This table contains calculated values of the elastic constant C12 and mean nearest-neighbour distance for 9 crystals that contain gallium. The calculations were made with SevenNet-0 in SevenNet 0.13.0.

| crystal | structure | C12 (GPa) | mean nearest-neighbour distance (Å) |
|---|---|---|---|
| Sc2Al3GaIn2O12 | R3 | 148.90 | 1.9498 |
| Zn3AlGaO6 | R3m | 150.77 | 1.9623 |
| ScGa3O6 | R3 | 162.86 | 1.9626 |
| GaBiO3 | P6_3/mmc | 115.12 | 2.0460 |
| Ga2In3P5 | R3m | 42.42 | 2.4641 |
| Ti2GaCo3 | P6_3/mmc | 147.41 | 2.4754 |
| GaCo3Cu4 | P3m1 | 133.56 | 2.5018 |
| Ga5Sb2As2P | R3m | 35.78 | 2.5020 |
| Al3GaSb2As2 | P3m1 | 38.77 | 2.5276 |

The mean nearest-neighbour distance ranges from 1.9498 Å for Sc2Al3GaIn2O12 to 2.5276 Å for Al3GaSb2As2. Crystals with a larger mean nearest-neighbour distance tend to have a lower elastic constant C12. ScGa3O6 does not follow this tendency. Compared with Sc2Al3GaIn2O12, it has the larger mean nearest-neighbour distance (1.9626 Å against 1.9498 Å), but the higher elastic constant C12 (162.86 GPa against 148.90 GPa). Despite almost equal values of mean nearest-neighbour distance, 2.5018 Å for GaCo3Cu4 and 2.5020 Å for Ga5Sb2As2P, the elastic constant C12 is 133.56 GPa for the one and 35.78 GPa for the other.